For 8 crystals that contain scandium, PBE calculations in VASP yield the band gap and formation energy shown in the table. The calculations do not produce the mean atomic mass. The formula determines it.

```
crystal,structure,band gap (eV),mean atomic mass (u),formation energy (eV/atom)
Ba6NaSc,P-6m2,0.00,111.49,0.182
ScAl2Ga3As6,P31m,0.67,63.14,-0.444
Sc2TaNbRu4Si4,Pm,0.00,73.37,-0.763
Sc3AlInN5,Cmcm,0.51,34.67,-1.221
YSc4AlN6,Pm,0.23,31.65,-1.656
ScFe3O6,R3,0.54,30.85,-1.805
ScAlIn2O4,P-3m1,0.00,45.70,-2.251
ScGaO3,R-3,4.21,32.54,-2.643
```

Ba6NaSc tops the table in formation energy with 0.182 eV/atom. ScGaO3 sits at the bottom with -2.643 eV/atom. In general, where the mean atomic mass is higher, the formation energy is higher too. One exception is ScAlIn2O4 compared with YSc4AlN6. Its mean atomic mass is higher (45.70 u against 31.65 u), while its formation energy is lower (-2.251 eV/atom against -1.656 eV/atom). We see a further exception in ScGaO3 versus ScFe3O6. The mean atomic mass of ScGaO3 is higher (32.54 u against 30.85 u for ScFe3O6), and still the formation energy of ScGaO3 is lower, at -2.643 eV/atom against -1.805 eV/atom. The band gaps here come from PBE, which usually gives values smaller than measured ones.